Each row is one of 9 films that contain indium. The columns give surface energy and mean nearest-neighbour distance. Every value was calculated with MACE-MPA-0, using MACE.

```
crystal	crystal structure	film	surface energy (J/m²)	mean nearest-neighbour distance (Å)
GaInCu2O4(11-20)	P-3m1	7.8 Å	0.7	1.91
Sc2GaInO6(10-10)	P-3m1	8.7 Å	0.9	2.05
ScInN2(110)	P4/mmm	9.2 Å	1.0	2.23
InP(10-10)	wurtzite	3.6 Å	0.4	2.52
GaIn2As3(11-20)	P3m1	4.3 Å	0.4	2.53
In2SbAs(11-20)	R3m	8.9 Å	0.4	2.70
InAlSb2(11-20)	R3m	9.0 Å	0.4	2.72
LiIn4Cu(100)	I422	13.5 Å	0.5	2.78
Ga2InSb2As(100)	I-4m2	5.5 Å	0.2	2.82
```

The surface energy and the mean nearest-neighbour distance tend to move in opposite directions. Crystals with a higher surface energy mostly have a smaller mean nearest-neighbour distance. LiIn4Cu(100) goes against this trend. Its surface energy is higher than that of InP(10-10), 0.5 J/m² against 0.4 J/m². Yet its mean nearest-neighbour distance is larger, 2.78 Å against 2.52 Å. At the top of the surface energy range is ScInN2(110), with 1.0 J/m². At the bottom is Ga2InSb2As(100), with 0.2 J/m². A mean surface energy of 0.3 J/m² holds for the 3 crystals that contain antimony. The remaining ones average 0.7 J/m².